# Mean nearest-neighbour distance and surface energy in films that contain tin

Here we collect the mean nearest-neighbour distance and surface energy of 7 films that contain tin. The values come from calculations with MACE-MPA-0, run in MACE 0.3.16.

| crystal | crystal structure | film | mean nearest-neighbour distance (Å) | surface energy (J/m²) |
|---|---|---|---|---|
| CsRbSnBr6(110) | F-43m | 7.9 Å | 2.88 | 0.1 |
| Ba2Sn(010) | Pnma | 5.5 Å | 3.51 | 0.3 |
| InSn(110) | P4/mmm | 11.7 Å | 3.27 | 0.3 |
| Li5Sn2(0001) | R-3m | 13.2 Å | 2.78 | 0.6 |
| HfSnO4(110) | I4_1md | 9.6 Å | 2.03 | 1.1 |
| SiSnC2(11-20) | P6_3mc | 8.4 Å | 1.92 | 1.2 |
| SnSiO4(100) | Pmn2_1 | 4.5 Å | 1.74 | 1.3 |

The mean nearest-neighbour distance ranges from 1.74 Å for SnSiO4(100) to 3.51 Å for Ba2Sn(010). The surface energy and the mean nearest-neighbour distance tend to move in opposite directions. A higher surface energy usually goes with a smaller mean nearest-neighbour distance. Ba2Sn(010) and CsRbSnBr6(110) go against this trend. Ba2Sn(010) has the higher surface energy of the two, 0.3 J/m² against 0.1 J/m². Yet its mean nearest-neighbour distance is larger: 3.51 Å against 2.88 Å.